# Results for point defects in crystals that contain silicon: distance to the site's neighbours and change in volume per atom

The table lists the distance to the site's neighbours and change in volume per atom of 11 point defects in crystals that contain silicon, calculated with PBE+D3(BJ) in VASP.

\begin{tabular}{lrrrr}
\hline
crystal & crystal structure & defect & mean distance to neighbours (Å) & change in volume (\%) \\
\hline
CrSiTe3 & R-3 & Ga-doped, cell of 30 atoms & 2.549 & -1.72 \\
SiSeS & P3m1 & Sb-doped, cell of 27 atoms & 2.606 & 3.70 \\
HfSiTe & P4/nmm & 25\% Zr & 2.839 & -0.24 \\
SiSn & Imm2 & Mg-doped, cell of 30 atoms & 2.710 & 1.24 \\
SiSnS4 & P-4m2 & As-doped, cell of 24 atoms & 2.392 & 0.79 \\
SiSe2 & Ibam & Al-doped, cell of 36 atoms & 2.399 & -0.34 \\
Si3N4 & P6\_3/m & Ge-doped, cell of 28 atoms & 2.179 & 6.31 \\
Si5SnC6 & R3 & 10\% In & 2.156 & 4.27 \\
SiC & Cmmm & N-doped, cell of 28 atoms & 1.373 & -1.02 \\
SiS2 & Ibam & As-doped, cell of 36 atoms & 2.355 & 0.19 \\
ZnSiN2 & R3m & Bi-doped, cell of 28 atoms & 2.258 & 5.01 \\
\hline
\end{tabular}

Sorting by the distance to the site's neighbours leaves the change in volume per atom without a clear pattern. The largest distance to the site's neighbours in the table belongs to HfSiTe with 25% Zr, at 2.839 Å, and the smallest to N-doped SiC, at 1.373 Å.